The table collects the calculated density of states near the Fermi level and work function of 13 films that contain nickel, obtained with AM05 as implemented in SIESTA. The crystal structures had previously been relaxed with PBE.

```
crystal	crystal structure	film	DOS within 0.2 eV of the Fermi level (states/eV per atom)	work function (eV)
Al6Ni2Cu4Pt3(001)	–	13 Å, Ni at the surface	0.3	3.915
ZrNiP2(100)	P4/nmm	7.2 Å	0.7	4.284
NiPdSi2(010)	Pmc2_1	5.9 Å	0.6	4.194
Fe2CoNi(110)	P4/mmm	8.2 Å	0.8	4.452
NiPtSiGe(100)	P2_1	9.7 Å	0.5	4.612
AlNiCu(010)	Imm2	8.3 Å	0.5	4.102
Ni3Pd(111)	Cu3Au type	6.3 Å	2.1	4.856
NiSiGe(110)	half-Heusler	9.9 Å	0.3	4.587
CoNiCuMo(100)	I-4m2	5.4 Å	1.3	4.262
Fe3Ni2Sb10(001)	–	8 Å, Ni at the surface	0.9	4.289
NiSi(100)	Pnma	10.3 Å	0.4	4.668
NbNiSi(101)	P4_2/mmc	9.9 Å	0.9	3.065
Ni3Au2Sn2(001)	C2/m	5.0 Å	0.6	4.155
```

A clear correlation between work function and density of states near the Fermi level is not found in the present data. Values of the work function range from 3.065 eV for NbNiSi(101) to 4.856 eV for Ni3Pd(111).